## Summary: change in volume per atom, substitution energy and distance to the site's neighbours of platinum-doped crystals that contain cobalt

For 16 platinum-doped crystals that contain cobalt I computed the change in volume per atom, substitution energy and distance to the site's neighbours with PET-OMat-S in UPET 0.3.1. The table gives the results.

| crystal | crystal structure | defect | change in volume (%) | substitution energy (eV) | mean distance to neighbours (Å) |
|---|---|---|---|---|---|
| Al3CoCu | P3m1 | Pt-doped, cell of 30 atoms | 1.0 | -1.565 | 2.632 |
| Zr4Co7Si6 | Im-3m | Pt-doped, cell of 34 atoms | 1.1 | -1.121 | 2.600 |
| AlCo | WC type | Pt-doped, cell of 36 atoms | 1.3 | -1.019 | 2.664 |
| AlCoCu2 | P4mm | Pt-doped, cell of 32 atoms | 1.4 | -0.463 | 2.702 |
| Fe2CoNi | Pmm2 | Pt-doped, cell of 24 atoms | 1.5 | -0.293 | 2.589 |
| ScCo2Si2 | I4/mmm | Pt-doped, cell of 25 atoms | 1.9 | -0.358 | 2.372 |
| CoNi3Si8 | C2/m | Pt-doped, cell of 36 atoms | 1.9 | -0.051 | 2.479 |
| FeCoNi | Imm2 | Pt-doped, cell of 27 atoms | 2.0 | -0.254 | 2.563 |
| Co4Si3Ge | R3 | Pt-doped, cell of 32 atoms | 2.1 | 0.415 | 2.645 |
| Fe7Co | Im-3m | Pt-doped, cell of 32 atoms | 2.1 | -0.211 | 2.549 |
| TiCoMo | Ima2 | Pt-doped, cell of 24 atoms | 2.2 | -0.452 | 2.609 |
| Co3W | P6_3/mmc | Pt-doped, cell of 24 atoms | 2.2 | -0.096 | 2.597 |
| NbCo2 | cubic Laves | Pt-doped, cell of 24 atoms | 2.3 | -0.446 | 2.472 |
| CoSi2 | R-3m | Pt-doped, −1% biaxial strain in the (111) plane, cell of 24 atoms | 2.8 | 0.094 | 2.460 |
| CoNiSi2 | Pmmm | Pt-doped, −3.6% biaxial strain in the (100) plane, cell of 32 atoms | 2.9 | 0.940 | 2.686 |
| CoNiSi4 | P4/mmm | Pt-doped, cell of 24 atoms | 3.2 | -0.007 | 2.464 |

Of all entries, Pt-doped CoNiSi2 shows the highest substitution energy, at 0.940 eV, while the lowest substitution energy belongs to Pt-doped Al3CoCu, at -1.565 eV. As a tendency, I see a higher substitution energy in the crystals whose change in volume per atom is larger. An exception to this tendency: Pt-doped NbCo2 has a change in volume per atom of 2.3 %, above the 1.9 % of Pt-doped CoNi3Si8, but its substitution energy (-0.446 eV) is lower than that of Pt-doped CoNi3Si8 (-0.051 eV). Averaged over the 3 crystals that contain aluminium, the substitution energy is -1.016 eV, against -0.142 eV for the rest. The pure elements serve as the reference for exchanged atoms, and all defects are neutral.